**Crystals of space group R3 that contain silicon and their volume per atom, density and formation energy**

Using GPAW at the r2SCAN level, we obtain the volume per atom, density and formation energy for 10 crystals of space group R3 that contain silicon. The table below summarizes them. The column of mean atomic masses follows from the formulas and owes nothing to the calculations.

```
crystal	mean atomic mass (u)	volume per atom (Å³)	density (g/cm³)	formation energy (eV/atom)
Co4Si3Ge	49.08	10.96	7.434	-0.3509
Co6NiPdSi8	46.46	11.09	6.955	-0.4107
Co3IrSi4	60.17	11.38	8.780	-0.4814
Ni3PtSi4	60.44	12.10	8.294	-0.3006
Ru4Si3Ge	70.15	13.41	8.687	-0.5385
Ru4Si3Sn	75.91	14.21	8.873	-0.4078
Si7Ge	33.65	18.55	3.012	0.2000
SiGe7	67.06	20.52	5.427	0.1862
Si5Sn3	62.07	22.86	4.509	0.3268
Si4GeSn3	67.64	23.30	4.820	0.3117
```

Crystals with a higher formation energy mostly have a larger volume per atom as well. One exception concerns Co4Si3Ge and Ru4Si3Ge: Co4Si3Ge has the higher formation energy, −0.3509 eV/atom compared with −0.5385 eV/atom, but its volume per atom, 10.96 Å³, is smaller than the 13.41 Å³ of Ru4Si3Ge. The volume per atom spans a range from 10.96 Å³ for Co4Si3Ge to 23.30 Å³ for Si4GeSn3.